Computed formation energy and elastic constant C33 for crystals of space group P-6m2 that contain nitrogen

For 11 crystals of space group P-6m2 that contain nitrogen I have computed the formation energy and elastic constant C33 with r2SCAN, using the unnamed plane-wave code. The results are collected in the table below.

| crystal | formation energy (eV/atom) | C33 (GPa) |
|---|---|---|
| CrMoCN | −0.23 | 852.9 |
| NbMo3N4 | −0.69 | 742.0 |
| Nb2VCN2 | −0.92 | 825.8 |
| Ta2MoN3 | −0.99 | 751.3 |
| TaNb3N4 | −1.30 | 673.7 |
| Hf3MoN4 | −1.37 | 544.7 |
| TiNb2N3 | −1.42 | 796.4 |
| HfNb3N4 | −1.43 | 651.0 |
| ZrHfNb2N4 | −1.56 | 600.1 |
| Zr2TaNbN4 | −1.56 | 592.3 |
| Zr3HfN4 | −1.89 | 552.2 |

By and large, elastic constant C33 and formation energy move in the same direction in this table. A counterexample: ZrHfNb2N4 (elastic constant C33 600.1 GPa, formation energy −1.56 eV/atom) and Hf3MoN4 (elastic constant C33 544.7 GPa, formation energy −1.37 eV/atom). The elastic constant C33 of ZrHfNb2N4 is higher, yet its formation energy is lower. The formation energy ranges from −1.89 eV/atom for Zr3HfN4 to −0.23 eV/atom for CrMoCN. I have separated the 3 crystals that contain zirconium from the rest. Their mean formation energy is −1.67 eV/atom, against −1.04 eV/atom for the others.